**Band gap, electron affinity and ionisation energy of films with (010) faces that contain oxygen**

Listed are 9 films with (010) faces that contain oxygen with their band gap, electron affinity and ionisation energy, as calculated with r2SCAN+rVV10 in VASP. Structural relaxation preceded the calculations and was done with r2SCAN.

| crystal | crystal structure | film | band gap (eV) | electron affinity (eV) | ionisation energy (eV) |
|---|---|---|---|---|---|
| TiGeO4(010) | Cmmm | 12.9 Å | 1.702 | 6.4 | 8.1 |
| LiHC2O2(010) | P-1 | 14.1 Å | 3.397 | 3.2 | 6.6 |
| ZrO2(010) | P2_1/c | 7.8 Å | 2.487 | 1.4 | 3.8 |
| SnSiO4(010) | Cmmm | 12.9 Å | 2.145 | 5.4 | 7.6 |
| Ta2O5(010) | Pmmn | 19.5 Å | 1.445 | 4.4 | 5.9 |
| Sc2HfGeO7(010) | Cm | 8.8 Å | 4.449 | 2.6 | 7.0 |
| NbVO5(010) | Cm | 9.2 Å | 2.066 | 5.0 | 7.0 |
| Bi2O3(010) | P2_1/c | 8.1 Å | 2.920 | 2.4 | 5.3 |
| ZrGeO4(010) | P2_1/c | 7.0 Å | 3.343 | 4.4 | 7.8 |

A higher ionisation energy tends to go with a larger electron affinity. The tendency does not hold for Sc2HfGeO7(010) and Ta2O5(010): the ionisation energy of Sc2HfGeO7(010) is higher (7.0 eV against 5.9 eV), while its electron affinity is smaller (2.6 eV against 4.4 eV). Among these crystals the electron affinity is largest for TiGeO4(010) (6.4 eV) and smallest for ZrO2(010) (1.4 eV).